The table below lists the effective electron mass and minimum direct gap of 8 crystals that contain mercury, all calculated with r2SCAN+D3(BJ) in the unnamed plane-wave code.

```
crystal            electron mass (mₑ)  minimum direct gap (eV)
HgH4C3NCl2 (P-1)                1.851                     3.05
HgH4C3Br2N (P-1)                1.400                     2.92
HgH4C3I2N (P-1)                 1.169                     2.58
AgHgAsO3 (Cc)                   2.091                     1.95
AgHgAsS3 (Cc)                   0.632                     1.51
HgI2 (P4_2/nmc)                 0.214                     1.51
AgHgAsTe3 (Cc)                  0.339                     1.06
Zn4Hg4SeS7 (P3m1)               0.099                     0.51
```

There is a general tendency for the minimum direct gap to be larger where the effective electron mass is larger. AgHgAsO3 goes against this. Its effective electron mass is larger than that of HgH4C3Br2N (2.091 mₑ against 1.400 mₑ), yet its minimum direct gap is smaller (1.95 eV against 2.92 eV). The mean minimum direct gap is 2.85 eV for the 3 crystals that contain carbon and 1.31 eV for all the others.

It should be remembered that these calculations cannot tell us whether every one of these crystals can be made. Some are known only on paper.